We calculate volumes per atom for 14 crystals of space group Fm-3m with PBE, running VASP 6.6.1, and list the results below. The column of mean atomic mass comes from the chemical formula alone.

| crystal | volume per atom (Å³) | mean atomic mass (u) |
|---|---|---|
| WI6 | 55.30 | 135.03 |
| LaScCl6 | 36.86 | 49.57 |
| TlTe3 | 29.75 | 146.79 |
| Si2SnSe6 | 25.86 | 72.08 |
| Mg7O | 20.26 | 23.27 |
| ZrAs3 | 19.44 | 79.00 |
| GaS3 | 16.55 | 41.48 |
| NiGe3 | 16.51 | 69.15 |
| HfTi2B6 | 14.91 | 37.68 |
| Zr2PbH6 | 13.58 | 43.97 |
| Be6S | 13.45 | 12.30 |
| Ga2SnH6 | 11.85 | 29.36 |
| Be7Hg | 10.06 | 32.96 |
| Mn2SiO6 | 9.75 | 26.00 |

The volume per atom is largest for WI6 (55.30 Å³) and smallest for Mn2SiO6 (9.75 Å³). The volume per atom and the mean atomic mass tend to rise together here: a larger volume per atom usually comes with a higher mean atomic mass. Mg7O and Zr2PbH6 do not fit the tendency. With the larger volume per atom (20.26 Å³ against 13.58 Å³), Mg7O still has the lower mean atomic mass (23.27 u against 43.97 u). Likewise, the comparison of LaScCl6 with ZrAs3 runs against the tendency. LaScCl6 has the larger volume per atom, 36.86 Å³ compared with 19.44 Å³, but its mean atomic mass of 49.57 u is lower than the 79.00 u we compute for ZrAs3.